I calculated the minimum direct gap and volume per atom of 16 crystals that contain germanium with r2SCAN, using VASP, and collect the results in the table below. Unlike the other columns, the mean atomic mass is not a result of the calculations but is fixed by the formula.

```json
[
  {"crystal": "Ge2SnTe2Se", "structure": "P3m1", "minimum direct gap (eV)": 0.708, "volume per atom (Å³)": 28.176, "mean atomic mass (u)": 99.69},
  {"crystal": "Ge6Te5Se", "structure": "Cm", "minimum direct gap (eV)": 0.822, "volume per atom (Å³)": 27.288, "mean atomic mass (u)": 96.06},
  {"crystal": "Ge3Sn2Te3S2", "structure": "Cm", "minimum direct gap (eV)": 0.711, "volume per atom (Å³)": 27.192, "mean atomic mass (u)": 90.22},
  {"crystal": "Ge2TeS", "structure": "Cm", "minimum direct gap (eV)": 0.758, "volume per atom (Å³)": 24.780, "mean atomic mass (u)": 76.23},
  {"crystal": "GeSnO4", "structure": "P6_3mc", "minimum direct gap (eV)": 2.844, "volume per atom (Å³)": 24.552, "mean atomic mass (u)": 42.56},
  {"crystal": "SiGe4", "structure": "C2/m", "minimum direct gap (eV)": 1.012, "volume per atom (Å³)": 22.218, "mean atomic mass (u)": 63.72},
  {"crystal": "HfGeO4", "structure": "P321", "minimum direct gap (eV)": 4.548, "volume per atom (Å³)": 21.335, "mean atomic mass (u)": 52.52},
  {"crystal": "Cu2GeS3", "structure": "Cc", "minimum direct gap (eV)": 0.449, "volume per atom (Å³)": 18.262, "mean atomic mass (u)": 49.32},
  {"crystal": "TiGeN2O", "structure": "Cc", "minimum direct gap (eV)": 3.063, "volume per atom (Å³)": 15.420, "mean atomic mass (u)": 32.90},
  {"crystal": "HfGeN2O", "structure": "I4mm", "minimum direct gap (eV)": 1.308, "volume per atom (Å³)": 15.155, "mean atomic mass (u)": 59.03},
  {"crystal": "ZrHfGe2O6", "structure": "P4mm", "minimum direct gap (eV)": 2.182, "volume per atom (Å³)": 13.797, "mean atomic mass (u)": 51.10},
  {"crystal": "Sc2GeSnO7", "structure": "Cm", "minimum direct gap (eV)": 4.319, "volume per atom (Å³)": 13.432, "mean atomic mass (u)": 35.75},
  {"crystal": "SiGeN2O", "structure": "Cm", "minimum direct gap (eV)": 4.483, "volume per atom (Å³)": 12.948, "mean atomic mass (u)": 28.95},
  {"crystal": "Ge2Bi2O7", "structure": "Fd-3m", "minimum direct gap (eV)": 3.504, "volume per atom (Å³)": 11.959, "mean atomic mass (u)": 61.38},
  {"crystal": "CaGe2O5", "structure": "C2/c", "minimum direct gap (eV)": 3.381, "volume per atom (Å³)": 11.458, "mean atomic mass (u)": 33.17},
  {"crystal": "Si3GeO8", "structure": "Pmmm", "minimum direct gap (eV)": 4.871, "volume per atom (Å³)": 8.181, "mean atomic mass (u)": 23.74}
]
```

The volume per atom and the mean atomic mass broadly go together in this table. A larger volume per atom usually comes with a higher mean atomic mass. An exception is GeSnO4: its volume per atom of 24.552 Å³ is larger than that of Ge2Bi2O7 (11.959 Å³), but its mean atomic mass is lower, 42.56 u compared with 61.38 u. Of the crystals in the table, Ge2SnTe2Se has the largest volume per atom, 28.176 Å³, and Si3GeO8 has the smallest, 8.181 Å³. Averaged over the 4 crystals that contain tellurium, the volume per atom is 26.859 Å³. For the other crystals the mean is 15.726 Å³.